Computed minimum direct gap, ionisation energy and electron affinity of selected films that contain oxygen

The calculations used vdW-DF2 as implemented in SIESTA 5.4.2. They were carried out for 7 films that contain oxygen. The table gives the resulting minimum direct gap, ionisation energy and electron affinity. Each crystal structure was first relaxed with PBE. The present values were calculated afterwards.

| crystal | crystal structure | film | minimum direct gap (eV) | ionisation energy (eV) | electron affinity (eV) |
|---|---|---|---|---|---|
| KCaCO3F(11-20) | P-6m2 | 10.3 Å | 3.9 | 5.9 | 2.0 |
| SiGeO4(110) | C222_1 | 15.2 Å | 3.9 | 8.5 | 4.7 |
| BaSeO4(100) | Pnma | 13.7 Å | 3.4 | 5.8 | 2.4 |
| LiNbO3(11-20) | R3c | 7.8 Å | 3.0 | 7.5 | 4.5 |
| MgTi2O5(001) | Cmcm | 15.2 Å | 2.5 | 6.2 | 4.1 |
| TiGeO4(010) | Cmmm | 16.3 Å | 0.9 | 7.9 | 6.9 |
| GeSnO4(010) | Cmmm | 13.3 Å | 0.7 | 7.7 | 7.0 |

The highest ionisation energy in the table belongs to SiGeO4(110), with 8.5 eV. The lowest belongs to BaSeO4(100), with 5.8 eV. Where the electron affinity is larger, the ionisation energy is mostly higher too. GeSnO4(010) does not fit this pattern when set beside SiGeO4(110). Its electron affinity is larger, 7.0 eV against 4.7 eV. Its ionisation energy is lower, 7.7 eV against 8.5 eV. The 3 crystals that contain germanium have a mean ionisation energy of 8.0 eV. The others have a mean of 6.3 eV.